For 17 crystals of space group P3m1, the elastic constant C44, elastic constant C12, volume per atom and shear modulus were calculated with PET-OMat-S+D3(BJ) in UPET 0.3.1, and the results are collected below.

```
crystal,C44 (GPa),C12 (GPa),volume per atom (Å³),shear modulus (GPa)
Mg3Zn3Te5S,13,38,28.666,16.1
In2SbAs,15,33,31.786,17.9
ZnCdNCl,3,68,19.962,7.9
Zn2PBr,3,44,23.422,12.0
MgZn2CdSe2S2,18,46,23.213,21.3
Si3SnC4,125,88,11.635,144.3
Si3GeC4,149,105,10.666,175.9
Be2SbI,15,46,23.922,19.6
Cd2SeS,13,47,26.908,14.6
TiPBr,12,25,20.797,23.2
TiSnSe2S2,5,35,22.168,16.7
Al4Ga2Sb4AsP,27,38,26.334,31.4
HgCdSe2,11,44,29.152,13.2
Hg4Te3Se,10,35,33.782,12.0
Ga4Se3S,9,27,23.752,18.9
BiSbSe2,25,24,28.205,18.4
B2SbAs,82,58,15.768,96.9
```

The elastic constant C44 and the shear modulus largely go together: a higher elastic constant C44 usually comes with a higher shear modulus. One exception is Cd2SeS, which has a higher elastic constant C44 than Ga4Se3S (13 GPa against 9 GPa) but a lower shear modulus (14.6 GPa against 18.9 GPa). The highest shear modulus belongs to Si3GeC4 (175.9 GPa) and the lowest to ZnCdNCl (7.9 GPa).